Crystals of space group R-3m: shear modulus, elastic constant C44 and maximum zone-centre phonon frequency without LO shift

We calculated the shear modulus, elastic constant C44 and maximum zone-centre phonon frequency without LO shift of 9 crystals of space group R-3m with rigid-ion Morse, using LAMMPS 22 Jul 2025. The results are collected in the table.

| crystal | shear modulus (GPa) | C44 (GPa) | max. phonon at Γ, no LO shift (cm⁻¹) |
|---|---|---|---|
| Mg3ZnGe2O8 | 86 | 78.8 | 880.8 |
| MgCoO2 | 97 | 92.5 | 683.4 |
| Mg2Sc3AlO8 | 73 | 69.1 | 791.8 |
| Mg3ZnSi2O8 | 101 | 95.9 | 883.2 |
| Co2Ni3O5 | 107 | 102.5 | 706.2 |
| Mg4MnO5 | 95 | 93.8 | 700.6 |
| Mg3ZnSn2O8 | 49 | 43.8 | 832.8 |
| LiAlO2 | 107 | 77.5 | 848.6 |
| Mg2ScAl3O8 | 79 | 71.7 | 902.6 |

Along Mg3ZnSi2O8 101 GPa, Mg3ZnGe2O8 86 GPa, Mg3ZnSn2O8 49 GPa, with one element stepping down its group, each step lowered the shear modulus. As a tendency, a higher elastic constant C44 went with a higher shear modulus in this table. Comparing Mg4MnO5 with LiAlO2 gave an exception. Mg4MnO5 had a higher elastic constant C44, 93.8 GPa against 77.5 GPa, and still a shear modulus that was lower, 95 GPa against 107 GPa.